## Table of band gaps for crystals that contain zinc

For 10 crystals that contain zinc, we report the band gaps as obtained from calculations with HSE06, run in VASP. The geometries come from an earlier relaxation with LDA and were kept as they were for the present calculations. Unlike the other columns, the mean atomic mass is not calculated in these runs. It is derived from the formula alone.

| crystal | mean atomic mass (u) | band gap (eV) |
|---|---|---|
| Mg2ZnCd2HgTe6 (C2) | 108.75 | 1.894 |
| ZnCdTe2 (R3m) | 108.25 | 1.889 |
| ZnHgTeS (P3m1) | 106.41 | 0.640 |
| Zn2Cd2Te3Se (R3m) | 102.17 | 1.371 |
| Zn4Se3S (Cm) | 66.31 | 2.857 |
| Zn5CdS6 (P3m1) | 52.64 | 3.019 |
| InGaZnO4 (R3m) | 44.85 | 3.099 |
| Zn2SiGeN4 (Pc) | 35.94 | 4.356 |
| MgZnO2 (P4/mmm) | 30.42 | 3.647 |
| Sc2TiZnO6 (R3) | 29.92 | 4.925 |

Looking at the band gap and the mean atomic mass side by side, one tends to fall as the other rises: a larger band gap mostly comes with a lower mean atomic mass. One departure from this trend is Mg2ZnCd2HgTe6: its band gap of 1.894 eV is larger than that of ZnHgTeS (0.640 eV), yet its mean atomic mass, 108.75 u, is higher than the 106.41 u of ZnHgTeS. Splitting the table into the 4 crystals that contain tellurium and all others gives mean band gaps of 1.448 eV and 3.651 eV, respectively.